Memo on band gap, effective hole mass, mean nearest-neighbour distance and density of crystals of space group Cm

Below are the band gap, effective hole mass, mean nearest-neighbour distance and density for 12 crystals of space group Cm. All values come from r2SCAN calculations that I ran in the unnamed plane-wave code.

\begin{tabular}{lrrrr}
\hline
crystal & band gap (eV) & hole mass (mₑ) & mean nearest-neighbour distance (Å) & density (g/cm³) \\
\hline
ScAl6InN8 & 3.02 & 2.2 & 1.91 & 3.9 \\
CuAg2Se3C3N3 & 2.03 & 0.6 & 1.56 & 3.5 \\
Cd3HgTe2SeS & 0.54 & 0.2 & 2.65 & 6.0 \\
Ga3InN4 & 1.39 & 0.4 & 1.97 & 6.4 \\
AlGa2In3P6 & 1.52 & 0.3 & 2.41 & 4.2 \\
ScAl3Ga2N6 & 3.55 & 1.6 & 1.92 & 4.3 \\
Mg4Te3S & 2.47 & 0.6 & 2.63 & 3.5 \\
Ga2In4As3P3 & 0.63 & 0.1 & 2.48 & 5.1 \\
NbVO5 & 2.10 & 2.2 & 1.76 & 4.1 \\
CdCu2SiSeS3 & 1.24 & 0.5 & 2.25 & 4.6 \\
ZnHgSe2 & 0.40 & 0.1 & 2.51 & 6.8 \\
Al3In5As4P4 & 1.14 & 0.2 & 2.48 & 4.5 \\
\hline
\end{tabular}

Density and band gap broadly move in opposite directions. Most crystals with a higher density have a smaller band gap. Not every crystal fits. Compared with CuAg2Se3C3N3, ScAl3Ga2N6 has a higher density (4.3 g/cm³ versus 3.5 g/cm³) but a larger band gap (3.55 eV versus 2.03 eV).